For 11 crystals that contain bismuth, the table gives the formation energy and volume per atom as calculated in VASP at the SCAN+rVV10 level.

```
crystal,formation energy (eV/atom),volume per atom (Å³)
In2BiSb (P-4m2),-0.0950,36.0
InBiTe3 (R3m),-0.2138,32.8
Bi2TeSe2 (Cm),-0.2425,31.2
In2Bi2Te5S (Pm),-0.2606,31.1
In2BiP (P-4m2),-0.0987,30.8
In4BiAs3 (P-43m),-0.2020,30.1
In2Bi2Te3S3 (Pm),-0.3396,28.7
InBiSe3 (R3m),-0.4501,27.2
TaPb2BiO6 (Pmm2),-1.8186,16.5
BiFeO3 (R3c),-1.5046,12.2
GaBiSeO6 (P312),-1.2995,12.0
```

The volume per atom is largest for In2BiSb, at 36.0 Å³, and smallest for GaBiSeO6, at 12.0 Å³. There is a tendency for the volume per atom to be larger when the formation energy is higher.

In2BiP and InBiTe3 go against this tendency. In2BiP has the higher formation energy (−0.0987 eV/atom against −0.2138 eV/atom), yet its volume per atom is smaller: 30.8 Å³ against 32.8 Å³. The 3 crystals that contain oxygen have a mean volume per atom of 13.6 Å³, the others a mean of 31.0 Å³.